The table below lists the effective hole mass, density and effective electron mass of 9 crystals of space group Imm2 that contain nitrogen, as calculated with PBEsol in Quantum ESPRESSO 7.5.

| crystal | hole mass (mₑ) | density (g/cm³) | electron mass (mₑ) |
|---|---|---|---|
| Al4GaP4N | 0.437 | 2.9 | 0.2 |
| B3P2N | 0.283 | 3.2 | 0.4 |
| Ge2N2O | 1.355 | 4.5 | 0.3 |
| TaNbN2 | 0.169 | 11.8 | 0.5 |
| Al5P4N | 0.430 | 2.5 | 0.4 |
| AlGaInN3 | 0.364 | 5.7 | 0.2 |
| Al2GaP2N | 0.314 | 3.3 | 0.2 |
| AlB2N3 | 0.755 | 3.5 | 0.4 |
| AlGa2N3 | 0.468 | 5.2 | 0.2 |

Among all entries, TaNbN2 shows the highest density and Al5P4N the lowest density, with values of 11.8 g/cm³ and 2.5 g/cm³ respectively. Sorting the table by density does not bring the effective hole mass into any recognisable order. The 4 crystals that contain phosphorus have a mean density of 3.0 g/cm³, while the remaining crystals average 6.1 g/cm³.